### Table: formation energy, minimum optical phonon frequency and Young's modulus for crystals that contain chlorine

For 15 crystals that contain chlorine I calculated the formation energy, minimum optical phonon frequency and Young's modulus with PBE+D3(BJ), using GPAW, and the following table sets out the results. The mean atomic mass in the table is not a result of the calculations. It follows directly from the formula.

| crystal | formation energy (eV/atom) | min. optical phonon at Γ (cm⁻¹) | mean atomic mass (u) | Young's modulus (GPa) |
|---|---|---|---|---|
| NiICl (R3m) | -0.523 | 111 | 73.7 | 38.1 |
| NbBr2Cl2 (Cm) | -1.275 | 40 | 64.7 | 22.9 |
| LiBiSCl2 (Cmcm) | -1.234 | 40 | 63.8 | 54.0 |
| LiBiCl4 (C2/m) | -1.371 | 64 | 59.6 | 22.8 |
| TiPbCl6 (R3) | -1.516 | 35 | 58.5 | 15.3 |
| ZnCdCl4 (C2/m) | -1.195 | 56 | 53.3 | 29.7 |
| ZnCdCl4 (P2/m) | -1.194 | 54 | 53.3 | 28.2 |
| ZrPCl (P3m1) | -1.188 | 134 | 52.5 | 54.3 |
| CuAsPCl (P3m1) | -0.172 | 47 | 51.2 | 49.3 |
| ZrSnCl8 (P2) | -1.499 | 43 | 49.4 | 16.7 |
| CaCdCl4 (C2/m) | -1.870 | 55 | 49.0 | 25.9 |
| MgCdCl4 (C2/m) | -1.605 | 70 | 46.4 | 29.6 |
| AlAgCl4 (C2/m) | -1.216 | 40 | 46.1 | 23.4 |
| YScCl6 (R3) | -2.363 | 62 | 43.3 | 18.8 |
| ZrTiCl8 (P2) | -1.813 | 46 | 42.3 | 18.5 |

If we sort the table by Young's modulus, TiPbCl6 comes at one end with 15.3 GPa and ZrPCl at the other with 54.3 GPa. As a rough rule, the higher the Young's modulus, the higher the formation energy, with some exceptions. Not every pair fits. For CaCdCl4 and ZrSnCl8 the Young's modulus is 25.9 GPa and 16.7 GPa, the formation energy -1.870 eV/atom and -1.499 eV/atom, so CaCdCl4 has the lower formation energy in spite of its higher Young's modulus.